The table lists the mean nearest-neighbour distance and density of states near the Fermi level of 11 films that contain hafnium, calculated with PBEsol in GPAW 26.7.0.

\begin{tabular}{lrrrr}
\hline
crystal & crystal structure & film & mean nearest-neighbour distance (Å) & DOS within 0.2 eV of the Fermi level (states/eV per atom) \\
\hline
Hf2TiN3(10-10) & P-3m1 & 5.4 Å & 2.022 & 0.43 \\
HfNbC2(001) & – & 9 Å, Hf at the surface & 2.207 & 0.27 \\
HfNi2Si2(100) & I4/mmm & 7.4 Å & 2.339 & 0.82 \\
Hf2Si3Ge(100) & C2 & 4.4 Å & 2.508 & 0.56 \\
HfSi(010) & Pnma & 5.6 Å & 2.527 & 0.39 \\
ZrHfNi2(001) & – & 8 Å, Zr at the surface & 2.549 & 0.85 \\
HfTi3(0001) & P6\_3/mmc & 4.7 Å & 2.657 & 1.56 \\
HfRu(110) & CsCl type & 11.3 Å & 2.725 & 0.60 \\
HfOs(110) & CsCl type & 6.8 Å & 2.744 & 0.85 \\
Hf2Ag(001) & I4/mmm & 5.9 Å & 2.920 & 2.10 \\
SrHf5(110) & P2/m & 11.1 Å & 2.934 & 1.29 \\
\hline
\end{tabular}

Crystals with a higher density of states near the Fermi level mostly have a larger mean nearest-neighbour distance as well. Compare HfNi2Si2(100) with HfSi(010): the density of states near the Fermi level is 0.82 states/eV per atom for HfNi2Si2(100) and 0.39 states/eV per atom for HfSi(010), while the mean nearest-neighbour distance is 2.339 Å and 2.527 Å. So the crystal with the higher density of states near the Fermi level here has the smaller mean nearest-neighbour distance. The smallest mean nearest-neighbour distance belongs to Hf2TiN3(10-10) (2.022 Å), the largest mean nearest-neighbour distance to SrHf5(110) (2.934 Å).